Computed minimum optical phonon frequency, maximum zone-centre phonon frequency without LO shift and net spin moment per atom, crystals that contain iron

This table collects minimum optical phonon frequency, maximum zone-centre phonon frequency without LO shift and net spin moment per atom for 11 crystals that contain iron, all obtained from HSE06 calculations in the unnamed code.

| crystal | min. optical phonon at Γ (cm⁻¹) | max. phonon at Γ, no LO shift (cm⁻¹) | net moment per atom (μB) |
|---|---|---|---|
| La2InFeO6 (R-3) | 16.27 | 677.53 | 0.5 |
| BiFeO3 (R3c) | 76.43 | 674.71 | 0.0 |
| AlFeCo2 (Heusler) | 238.71 | 349.55 | 1.3 |
| Fe3As (Cu3Au type) | 184.94 | 283.25 | 2.3 |
| InFe (P6/mmm) | 29.25 | 264.62 | 1.3 |
| FeSn (P6/mmm) | 66.96 | 263.05 | 1.4 |
| Fe2PtSi (F-43m) | 179.90 | 257.14 | 1.5 |
| Fe2IrSn (F-43m) | -191.42 | 250.69 | 1.6 |
| Fe2NiSn (F-43m) | 182.36 | 230.03 | 1.5 |
| FeSb (P6/mmm) | 41.07 | 229.05 | 1.5 |
| FeCo2Pb (Heusler) | 123.86 | 188.71 | 1.6 |

Sorting by maximum zone-centre phonon frequency without LO shift shows a tendency: a higher maximum zone-centre phonon frequency without LO shift is usually paired with a smaller net spin moment per atom. One exception is Fe3As against Fe2NiSn: Fe3As has the higher maximum zone-centre phonon frequency without LO shift (283.25 cm⁻¹ against 230.03 cm⁻¹), yet its net spin moment per atom is larger (2.3 μB against 1.5 μB). Fe3As has the largest net spin moment per atom in the table, 2.3 μB, and BiFeO3 the smallest, 0.0 μB.

Negative entries in the phonon frequency table represent imaginary frequencies. Where these occur, the structure is dynamically unstable as given.